### Calculated formation energy, mean nearest-neighbour distance and density of crystals of space group C2/m that contain molybdenum

For 9 crystals of space group C2/m that contain molybdenum, the formation energy, mean nearest-neighbour distance and density were calculated with MACE-MPA-0, using MACE, and the results are collected in the table. No calculation enters the mean atomic mass, which follows from the composition given by each formula.

| crystal | formation energy (eV/atom) | mean atomic mass (u) | mean nearest-neighbour distance (Å) | density (g/cm³) |
|---|---|---|---|---|
| W2Mo3 | -0.0011 | 131.11 | 2.735 | 13.8 |
| TiMo7 | -0.0942 | 89.94 | 2.724 | 9.5 |
| V3Ni8Mo | -0.1915 | 59.86 | 2.520 | 8.5 |
| WMoN2 | -0.3042 | 76.95 | 2.161 | 12.9 |
| ZrTi2MoGe4 | -0.3359 | 71.68 | 2.579 | 6.7 |
| ZrTi2MoSi4 | -0.5514 | 49.41 | 2.517 | 5.1 |
| Zr2NbMoC4 | -0.5954 | 52.42 | 2.253 | 7.3 |
| ZrTi2MoC4 | -0.6502 | 41.37 | 2.164 | 6.3 |
| Ti2MoSnS8 | -0.8490 | 47.24 | 2.455 | 3.8 |

The mean atomic mass and the density move mostly in the same direction: a higher mean atomic mass usually goes with a higher density. TiMo7 and WMoN2 go against this tendency: TiMo7 has the higher mean atomic mass (89.94 u against 76.95 u), yet its density is lower, 9.5 g/cm³ against 12.9 g/cm³. Why is TiMo7 less dense than WMoN2 when its atoms are heavier? They take up more room, at 15.8 Å³ per atom against 9.9 Å³. Of all crystals in the table, W2Mo3 has the highest density, at 13.8 g/cm³, and Ti2MoSnS8 the lowest, at 3.8 g/cm³. A mean density of 6.3 g/cm³ is found for the 5 crystals that contain titanium, compared with 10.6 g/cm³ for all others.